### Calculated surface energy and mean nearest-neighbour distance of films with (001) faces that contain palladium

We calculated the surface energy and mean nearest-neighbour distance of 13 films with (001) faces that contain palladium. The method was PBE, and the runs were done in Quantum ESPRESSO.

| crystal | crystal structure | film | surface energy (J/m²) | mean nearest-neighbour distance (Å) |
|---|---|---|---|---|
| PdSe2(001) | Pa-3 | 9.4 Å | 0.2 | 2.473 |
| PdBi2(001) | C2/m | 5.6 Å | 0.4 | 2.810 |
| PdSi(001) | P2_13 | 7.3 Å | 0.6 | 2.477 |
| PdSn4(001) | Ccce | 9.8 Å | 0.6 | 2.726 |
| Au2Pd(001) | I4/mmm | 6.0 Å | 1.0 | 2.827 |
| NiPdGe(001) | P4/nmm | 12.6 Å | 1.0 | 2.451 |
| Pd2SiGe(001) | P2_1/m | 18.9 Å | 1.1 | 2.469 |
| CoPdSi2(001) | P2_1 | 9.3 Å | 1.2 | 2.348 |
| Ni3Pd2(001) | Immm | 6.8 Å | 1.5 | 2.490 |
| Pd(001) | fcc | 9.8 Å | 1.6 | 2.774 |
| CoPd(001) | Fd-3m | 3.8 Å | 1.7 | 2.444 |
| NbPdSi(001) | Pnma | 7.5 Å | 2.2 | 2.532 |
| HfPdSi(001) | Pnma | 7.6 Å | 2.3 | 2.578 |

Au2Pd(001) has the largest mean nearest-neighbour distance here, 2.827 Å. CoPdSi2(001) has the smallest, 2.348 Å. Sorting by mean nearest-neighbour distance does not sort the surface energy. The two look unrelated in this set of crystals. The mean nearest-neighbour distance of PdSi(001) is 2.477 Å. That of Ni3Pd2(001) is 2.490 Å, nearly the same. But their surface energy values, 0.6 J/m² and 1.5 J/m², are clearly apart.